In this round I calculated density of states near the Fermi level and maximum atomic spin moment for 11 point defects in crystals that contain aluminium using SIESTA with LDA, and I list the values here. I did not relax the structures in this step. They come from an earlier relaxation with r2SCAN.

| crystal | crystal structure | defect | DOS within 0.4 eV of the Fermi level (states/eV per atom) | max. spin moment of an atom (μB) |
|---|---|---|---|---|
| Ti3Mn8Al | P3m1 | Mn vacancy (site 1 of 4), cell of 35 atoms | 1.2 | 1.04 |
| AlRu | CsCl type | Ir-doped, cell of 32 atoms | 0.9 | 0.00 |
| MnAl2FeRh4 | P4/mmm | Co-doped, cell of 32 atoms | 0.7 | 3.67 |
| AlFeCo2 | Heusler | Ir-doped, cell of 32 atoms | 0.6 | 2.68 |
| MnAlGe | P4/nmm | 25% Si | 0.6 | 2.01 |
| Al4CoNi3 | Pmmm | 16.7% Ag | 0.5 | 0.00 |
| Al2NiO4 | spinel | Sn-doped, cell of 56 atoms | 0.5 | 1.55 |
| TaNb3Al12 | P2/m | Ni-doped, cell of 32 atoms | 0.4 | 0.18 |
| Al3CoCuIr | P4mm | Si-doped, cell of 24 atoms | 0.3 | 0.00 |
| Al3NiPt | P3m1 | Mn-doped, cell of 30 atoms | 0.3 | 2.46 |
| Sr2AlMoO6 | Fm-3m | O interstitial, cell of 41 atoms | 0.3 | 0.28 |

I see no clear relation between density of states near the Fermi level and maximum atomic spin moment in this table. The mean maximum atomic spin moment differs between the two groups, at 2.24 μB for the 3 crystals that contain manganese and 0.89 μB for all others.